### Computed electron affinity, ionisation energy and band gap in films that contain oxygen

The table lists 10 films that contain oxygen with their electron affinity, ionisation energy and band gap, all calculated with PBEsol+D3(BJ) in GPAW. These values rest on structures relaxed earlier with PBE.

```json
[
  {"crystal": "Rb2SnO2(100)", "crystal structure": "P2_12_12_1", "film": "11.8 Å", "electron affinity (eV)": 0.9, "ionisation energy (eV)": 2.821, "band gap (eV)": 1.9},
  {"crystal": "CaO(001)", "crystal structure": "rock salt", "film": "19.4 Å", "electron affinity (eV)": 1.1, "ionisation energy (eV)": 4.141, "band gap (eV)": 3.1},
  {"crystal": "MgO(001)", "crystal structure": "rock salt", "film": "17.0 Å", "electron affinity (eV)": 1.6, "ionisation energy (eV)": 5.376, "band gap (eV)": 3.7},
  {"crystal": "MgSiO3(001)", "crystal structure": "C2/c", "film": "7.4 Å", "electron affinity (eV)": 3.4, "ionisation energy (eV)": 5.877, "band gap (eV)": 2.5},
  {"crystal": "SiO2(100)", "crystal structure": "–", "film": "8 Å, O at the surface", "electron affinity (eV)": 4.1, "ionisation energy (eV)": 8.646, "band gap (eV)": 4.6},
  {"crystal": "Ga2O3(0001)", "crystal structure": "R-3c", "film": "9.1 Å", "electron affinity (eV)": 4.5, "ionisation energy (eV)": 7.023, "band gap (eV)": 2.5},
  {"crystal": "In2O3(0001)", "crystal structure": "R-3c", "film": "4.9 Å", "electron affinity (eV)": 4.6, "ionisation energy (eV)": 5.786, "band gap (eV)": 1.1},
  {"crystal": "ZnO(10-10)", "crystal structure": "wurtzite", "film": "11.4 Å", "electron affinity (eV)": 5.1, "ionisation energy (eV)": 5.905, "band gap (eV)": 0.9},
  {"crystal": "SiGeO4(100)", "crystal structure": "Cmmm", "film": "12.3 Å", "electron affinity (eV)": 5.6, "ionisation energy (eV)": 7.995, "band gap (eV)": 2.4},
  {"crystal": "GeO2(100)", "crystal structure": "rutile", "film": "9.0 Å", "electron affinity (eV)": 6.4, "ionisation energy (eV)": 8.344, "band gap (eV)": 1.9}
]
```

Of the crystals in the table, GeO2(100) has the largest electron affinity, 6.4 eV, and Rb2SnO2(100) the smallest, 0.9 eV. As a tendency, the crystals with the higher ionisation energies are also those with the larger electron affinities, with some exceptions. Compare SiO2(100) and ZnO(10-10): the ionisation energy is 8.646 eV for SiO2(100) and 5.905 eV for ZnO(10-10), while the electron affinity is 4.1 eV and 5.1 eV. So here the higher ionisation energy goes with the smaller electron affinity.